# Maximum atomic spin moments for a set of crystals of three elements

For 14 crystals of three elements, the maximum atomic spin moments were calculated with rSCAN. The calculations were run in VASP 6.6.1, and the results are collected in the table below. The crystal structures had been relaxed with LDA before these calculations. The column of mean atomic masses is derived from the formula, not from the calculations.

```
crystal	structure	max. spin moment of an atom (μB)	mean atomic mass (u)
FeHO2	Pmn2_1	0.968	22.21
MnCoSi	Pnma	3.105	47.32
TiTaO4	P-4m2	0.756	48.80
MnCdO2	P3m1	4.353	49.84
CdNiO2	P3m1	1.614	50.78
Fe2Co2Ni	I4mm	2.681	57.65
CoNi2Cu	Cmmm	1.936	59.97
MnCrGa2	Heusler	2.497	61.59
MnGa2Co	Heusler	3.373	63.33
LaNdO3	P3m1	2.648	66.23
Fe2Co2Pd	I4mm	3.043	67.20
Ni2CuRh	Cmmm	0.546	70.96
CsCeO2	P4/mmm	0.515	76.26
Fe2Co2Pt	I4mm	3.035	84.93
```

The maximum atomic spin moment ranges from 0.515 μB for CsCeO2 to 4.353 μB for MnCdO2. No clear trend connects the maximum atomic spin moment with the mean atomic mass here.